### Maximum atomic spin moment and maximum gap near the Fermi level of antimony vacancies

We calculate the maximum atomic spin moment and maximum gap near the Fermi level of 7 antimony vacancies with PBEsol in the unnamed code, and the following table reports the results.

```json
[
  {"crystal": "SrSb2O6", "crystal structure": "P-31m", "defect": "Sb vacancy, cell of 26 atoms", "max. spin moment of an atom (μB)": 0.6, "max. gap near the Fermi level (eV)": 2.3},
  {"crystal": "K2NbSbO6", "crystal structure": "Pmm2", "defect": "Sb vacancy, cell of 39 atoms", "max. spin moment of an atom (μB)": 0.5, "max. gap near the Fermi level (eV)": 1.5},
  {"crystal": "Sr2GaSbO6", "crystal structure": "I4/m", "defect": "Sb vacancy, cell of 39 atoms", "max. spin moment of an atom (μB)": 0.5, "max. gap near the Fermi level (eV)": 2.3},
  {"crystal": "PbSb2S3O3", "crystal structure": "Cm", "defect": "Sb vacancy, cell of 26 atoms", "max. spin moment of an atom (μB)": 0.2, "max. gap near the Fermi level (eV)": 0.5},
  {"crystal": "B3Sb2P", "crystal structure": "P3m1", "defect": "Sb vacancy (site 1 of 2), +1% biaxial strain in the (0001) plane, cell of 53 atoms", "max. spin moment of an atom (μB)": 0.2, "max. gap near the Fermi level (eV)": 0.2},
  {"crystal": "BSb", "crystal structure": "zinc blende", "defect": "Sb vacancy, cell of 31 atoms", "max. spin moment of an atom (μB)": 0.1, "max. gap near the Fermi level (eV)": 0.3},
  {"crystal": "CdSbS2Br", "crystal structure": "C2/m", "defect": "Sb vacancy, cell of 29 atoms", "max. spin moment of an atom (μB)": 0.1, "max. gap near the Fermi level (eV)": 1.2}
]
```

The mean maximum gap near the Fermi level is 1.6 eV among the 4 crystals that contain oxygen and 0.6 eV among the others. As a rule, though not without exception, the crystals with the larger maximum atomic spin moment also show the larger maximum gap near the Fermi level. Compare the Sb vacancy in B3Sb2P with the Sb vacancy in CdSbS2Br. The maximum atomic spin moment of the Sb vacancy in B3Sb2P is larger (0.2 μB against 0.1 μB), while its maximum gap near the Fermi level is smaller (0.2 eV against 1.2 eV).